## Distance to the site's neighbours and substitution energy of silver-doped crystals

Below are the distance to the site's neighbours and substitution energy of 11 silver-doped crystals. They were calculated with r2SCAN+D3(BJ). The program was the unnamed code.

```
crystal,crystal structure,defect,mean distance to neighbours (Å),substitution energy (eV)
Cd3Cu2Sn3O8,C2,"Ag-doped, cell of 32 atoms",2.7561,1.190
Ba2MgGa7,P-4m2,"Ag-doped, cell of 40 atoms",2.6491,0.342
In2S3,R-3c,"Ag-doped, cell of 40 atoms",2.5939,3.160
ThAl2Au2,P4/nmm,"Ag-doped, cell of 30 atoms",2.5650,1.342
SnS2,P6_3mc,"Ag-doped, cell of 24 atoms",2.5274,2.983
HgS,zinc blende,"Ag-doped, cell of 54 atoms",2.4973,0.824
MgGeP2,I-42d,"Ag-doped, cell of 40 atoms",2.4819,2.266
Zn2In2S5,R3m,"Ag-doped, cell of 36 atoms",2.4714,1.601
Mg3Zn5O8,Cm,"Ag-doped, cell of 32 atoms",2.1990,4.287
GaN,zinc blende,"Ag-doped, cell of 32 atoms",2.1702,6.089
Al2O3,R-3c,"Ag-doped, cell of 70 atoms",2.0970,10.084
```

The table shows a tendency. The substitution energy mostly falls as the distance to the site's neighbours grows. Compare Ag-doped In2S3 with Ag-doped HgS. The distance to the site's neighbours is larger for Ag-doped In2S3 (2.5939 Å against 2.4973 Å). The substitution energy is higher for Ag-doped In2S3 (3.160 eV against 0.824 eV). This runs against the tendency.

Likewise, Ag-doped SnS2 has a larger distance to the site's neighbours than Ag-doped Zn2In2S5, with 2.5274 Å against 2.4714 Å. Despite this, the substitution energy of Ag-doped SnS2 is higher than that of Ag-doped Zn2In2S5, with 2.983 eV against 1.601 eV. No crystal in the table has a substitution energy above that of Ag-doped Al2O3, which is 10.084 eV. None has a substitution energy below that of Ag-doped Ba2MgGa7, which is 0.342 eV.